**Maximum shift of a host atom, outward shift of the neighbours and defect formation energy across point defects in crystals that contain tellurium**

For 15 point defects in crystals that contain tellurium, I ran PBE+D3(BJ) calculations in VASP 6.6.1 and collected the maximum shift of a host atom, outward shift of the neighbours and defect formation energy in the table below.

| crystal | crystal structure | defect | max. shift of a host atom (Å) | mean outward shift of neighbours (Å) | defect formation energy (eV) |
|---|---|---|---|---|---|
| W3MoTe8 | Pm | W vacancy (site 1 of 3), cell of 23 atoms | 0.424 | -0.004 | 1.781 |
| Sb2Te2Se | P1 | Se-on-Sb antisite (site 1 of 4), cell of 30 atoms | 0.357 | 0.063 | 1.146 |
| Sn2TeS3 | P3m1 | Sn-on-S antisite (site 2 of 3), cell of 24 atoms | 0.311 | -0.033 | 1.034 |
| Hf4Te3Se3S2 | P3m1 | Te vacancy (site 2 of 3), cell of 35 atoms | 0.305 | 0.263 | 2.763 |
| TaWTeS3 | P3m1 | W vacancy, cell of 23 atoms | 0.247 | -0.112 | 3.265 |
| ScSb3Te6 | R3m | Te vacancy (site 4 of 6), cell of 29 atoms | 0.222 | -0.211 | 1.471 |
| Ga3InTe2Se2 | P3m1 | In-on-Te antisite (next to 3 Ga), cell of 32 atoms | 0.198 | -0.196 | 1.845 |
| Bi5SbTe6 | P3m1 | Te vacancy (site 2 of 6), cell of 35 atoms | 0.198 | -0.185 | 1.625 |
| Sc2Te3 | R-3m | Sc vacancy, cell of 34 atoms | 0.110 | -0.072 | 1.438 |
| ZrHf3Te2Se6 | Pm | Se vacancy (site 1 of 6), cell of 23 atoms | 0.080 | 0.061 | 3.895 |
| WMoTeS3 | P3m1 | Te-on-S antisite (site 1 of 3), cell of 24 atoms | 0.075 | 0.068 | 1.253 |
| WMoTeSe3 | P3m1 | Se vacancy (site 3 of 6), cell of 35 atoms | 0.070 | 0.003 | 3.311 |
| Mo4TeSe7 | P3m1 | Se vacancy (site 3 of 7), cell of 35 atoms | 0.062 | -0.011 | 3.193 |
| Bi5SbTe8Se | Cm | Se-on-Te antisite (site 6 of 8), cell of 30 atoms | 0.059 | -0.049 | -0.180 |
| NbWTe2Se2 | P3m1 | Nb-on-W antisite, cell of 24 atoms | 0.040 | 0.028 | -1.087 |

The Nb-on-W antisite in NbWTe2Se2 sits at the low end with a maximum shift of a host atom of 0.040 Å, and the W vacancy in W3MoTe8 at the high end with 0.424 Å. There is no clear trend between the defect formation energy and the maximum shift of a host atom here. Compare the W vacancy in TaWTeS3 and the Se vacancy in WMoTeSe3: almost equal in defect formation energy (3.265 eV vs. 3.311 eV), yet the maximum shift of a host atom differs clearly (0.247 Å vs. 0.070 Å).

Only neutral defects are considered, with the pure elements as the source and sink of atoms.